For 12 crystals that contain selenium, the basal-plane lattice thermal conductivity at 300 K and volume per atom were calculated with PBEsol, using the unnamed code, and the results are collected in the following table. Unlike the other quantities, the mean atomic mass is not calculated but derived from the chemical formula.

| crystal | structure | basal-plane lattice thermal conductivity at 300 K (W/(m K)) | mean atomic mass (u) | volume per atom (Å³) |
|---|---|---|---|---|
| Mg2Zn3SeS4 | I-4m2 | 14.1 | 45 | 21.1 |
| MgZn3SeS3 | P3m1 | 14.3 | 49 | 20.8 |
| Al2Se3 | I4_1md | 2.2 | 58 | 27.2 |
| Zn3Se2S | P3m1 | 14.9 | 64 | 21.3 |
| Zn5Se4S | R3m | 15.0 | 67 | 21.7 |
| ZnCd2Se3 | P3m1 | 4.9 | 88 | 26.1 |
| ZnCd3Se4 | P3m1 | 4.6 | 90 | 26.7 |
| BaSe3 | P-42_1m | 1.1 | 94 | 26.9 |
| Cd5Te4Se | R3m | 4.4 | 115 | 32.9 |
| Hg3Se2S | P3m1 | 0.7 | 132 | 27.7 |
| Pb8Te4SeS3 | R-3m | 1.1 | 146 | 29.7 |
| Hg6Te3Se2S | P3m1 | 0.5 | 148 | 31.0 |

Of the crystals listed, Zn5Se4S has the highest basal-plane lattice thermal conductivity at 300 K, at 15.0 W/(m K), and Hg6Te3Se2S the lowest basal-plane lattice thermal conductivity at 300 K, at 0.5 W/(m K). The table shows a broad inverse tendency: where the basal-plane lattice thermal conductivity at 300 K is higher, the volume per atom is usually smaller.

Cd5Te4Se departs from this trend. Its basal-plane lattice thermal conductivity at 300 K is higher than that of Hg3Se2S (4.4 W/(m K) against 0.7 W/(m K)), yet its volume per atom is larger (32.9 Å³ against 27.7 Å³). The 6 crystals that contain zinc have a mean basal-plane lattice thermal conductivity at 300 K of 11.3 W/(m K), compared with 1.7 W/(m K) for the remainder.